Comparison of crystals of space group P4/mmm by Young's modulus and elastic constant C12

We calculated the Young's modulus and elastic constant C12 of 12 crystals of space group P4/mmm with PET-OMat-S in UPET 0.3.1 and list the results below.

```
crystal	Young's modulus (GPa)	C12 (GPa)
Al4CuRu	130.72	33
Fe6CoGe	172.45	53
SrMnNO2	157.54	56
Mn2CdNi	112.56	59
K2NbVO6	276.84	69
Al3Cu2Ag	68.55	88
CsYHf2O6	213.69	92
RuW	326.67	135
Al3Ga2Ni5	160.63	136
Nb6PdPt	137.56	137
KYCr2O6	161.57	152
Ta4Co4NiRu	161.20	194
```

Ranked by elastic constant C12, the crystals show no orderly sequence in Young's modulus. The lowest elastic constant C12, 33 GPa, belongs to Al4CuRu, and the highest, 194 GPa, to Ta4Co4NiRu. Not all of these crystals need be realizable, since calculations of this kind do not address synthesis, and some exist only on paper.